# Crystals of space group R-3m: volume per atom, formation energy and density

For 18 crystals of space group R-3m, the volume per atom, formation energy and density were computed at the PBEsol level with Quantum ESPRESSO. The results are collected in the table.

| crystal | volume per atom (Å³) | formation energy (eV/atom) | density (g/cm³) |
|---|---|---|---|
| Bi4Se3 | 29.517 | -0.265 | 8.622 |
| Hg4As | 22.183 | 0.164 | 13.134 |
| ZrHf | 21.931 | 0.055 | 10.211 |
| Hg2SeS | 21.569 | -0.080 | 9.859 |
| Ge4SeS3 | 19.599 | -0.270 | 4.932 |
| Ba2TaSnO6 | 14.882 | -2.642 | 7.479 |
| Cu3Ag2 | 13.642 | 0.105 | 9.893 |
| CuPt | 13.357 | -0.152 | 16.077 |
| Co2Ni3Si10 | 12.712 | -0.512 | 5.006 |
| AlNiCu2 | 11.880 | -0.009 | 7.435 |
| Mo2N | 11.718 | -0.401 | 9.726 |
| Hf3Ge3N8 | 11.692 | -0.821 | 8.779 |
| HfNb3N4 | 10.702 | -1.398 | 9.954 |
| Mg3ZnGe2O8 | 10.169 | -2.208 | 4.800 |
| HfTi3N4 | 9.842 | -1.933 | 7.974 |
| Nb3V2N5 | 9.695 | -1.175 | 7.719 |
| MgNiO2 | 9.109 | -1.671 | 5.241 |
| Ta2MoB6 | 8.906 | -0.582 | 10.829 |

The largest volume per atom in the table is found for Bi4Se3 (29.517 Å³), the smallest for Ta2MoB6 (8.906 Å³). The volume per atom is mostly larger where the formation energy is higher. Against this trend, the volume per atom of Ta2MoB6 (8.906 Å³) is smaller than that of Ba2TaSnO6 (14.882 Å³), even though the formation energy of Ta2MoB6 (-0.582 eV/atom) is higher than that of Ba2TaSnO6 (-2.642 eV/atom). When the 3 crystals that contain selenium are taken separately, their mean volume per atom is 23.562 Å³, against 12.828 Å³ for all others. The volume per atom is 29.517 Å³ for Bi4Se3 and 19.599 Å³ for Ge4SeS3, a clear difference, even though the formation energy is almost the same (-0.265 eV/atom and -0.270 eV/atom).